Calculated band gap and volume per atom of crystals of space group I-4 that contain tellurium

Here you will find 17 crystals of space group I-4 that contain tellurium with their band gap and volume per atom, each value calculated using r2SCAN as implemented in VASP.

| crystal | band gap (eV) | volume per atom (Å³) |
|---|---|---|
| Ba2WTeO8 | 3.8 | 16.9 |
| Li2AlInTe4 | 2.2 | 31.7 |
| Be4HgTe5 | 2.1 | 24.8 |
| Zn2AlCuTe4 | 1.5 | 28.0 |
| ZnIn2Te4 | 1.3 | 34.3 |
| ZrAlAgTe4 | 1.2 | 34.9 |
| CdAg2SiTe4 | 1.0 | 31.6 |
| TiAlAgTe4 | 0.9 | 33.0 |
| CoAg2SiTe4 | 0.4 | 29.2 |
| Tl2HgTe4 | 0.2 | 37.1 |
| MgHg4Te4Se | 0.2 | 33.9 |
| AlAgPbTe4 | 0.0 | 34.9 |
| Cu2HgGeTe4 | 0.0 | 28.8 |
| KGa2AuTe4 | 0.0 | 33.1 |
| ZnAu2GeTe4 | 0.0 | 29.9 |
| CdCu2GeTe4 | 0.0 | 28.8 |
| ZnCuAgSnTe4 | 0.0 | 30.4 |

For the 3 entries that contain germanium, the band gap averages 0.0 eV. For all other entries the average is 1.1 eV. If you sort the entries by band gap, the volume per atom does not follow any clear pattern.